Using UPET at the PET-OMat-S level, we obtained the longitudinal speed of sound and shear modulus of 19 crystals that contain gallium, as listed below.

| crystal | longitudinal speed of sound (km/s) | shear modulus (GPa) |
|---|---|---|
| LaGa5Pt (P4/mmm) | 4.1 | 44.9 |
| Ti2GaMo (P4/mmm) | 5.6 | 57.8 |
| GaIn4Sb4As (R-3m) | 3.2 | 14.3 |
| Ga2CdSiAs4 (I-42m) | 4.5 | 33.0 |
| Sc4AlGaN6 (C2/m) | 9.0 | 128.7 |
| Mn2Al4GaNi (Pmmm) | 5.9 | 51.5 |
| AlGaIn6N8 (P3m1) | 5.9 | 63.8 |
| YGaIn2O6 (P-6m2) | 5.8 | 46.3 |
| Al6GaSb2As5 (R3m) | 5.2 | 35.0 |
| GaInSb2 (P3m1) | 3.5 | 20.9 |
| AlGa3Sb2P6 (P1) | 4.9 | 33.4 |
| AlGaTeS2 (Pmm2) | 3.7 | 18.7 |
| AlGa5As4P2 (P1) | 5.2 | 41.3 |
| TiGaRu2 (P4/mmm) | 5.9 | 89.2 |
| YAlGaN3 (Cc) | 7.1 | 69.2 |
| YSc2GaN4 (Pmmm) | 7.7 | 104.1 |
| Ga5As2P3 (Cm) | 5.3 | 44.2 |
| Y4AlGa3N8 (P3m1) | 6.1 | 43.7 |
| GaFe2N3 (Imm2) | 6.7 | 62.8 |

Sc4AlGaN6 shows the highest longitudinal speed of sound in the set, 9.0 km/s, and GaIn4Sb4As the lowest, 3.2 km/s. There is a clear tendency for the shear modulus to be higher in crystals whose longitudinal speed of sound is higher.

Exceptions do occur. Y4AlGa3N8 has a higher longitudinal speed of sound than Ti2GaMo (6.1 km/s against 5.6 km/s), yet its shear modulus is lower (43.7 GPa against 57.8 GPa). Separating the 6 crystals that contain nitrogen from the rest gives mean longitudinal speeds of sound of 7.1 km/s and 4.8 km/s, respectively.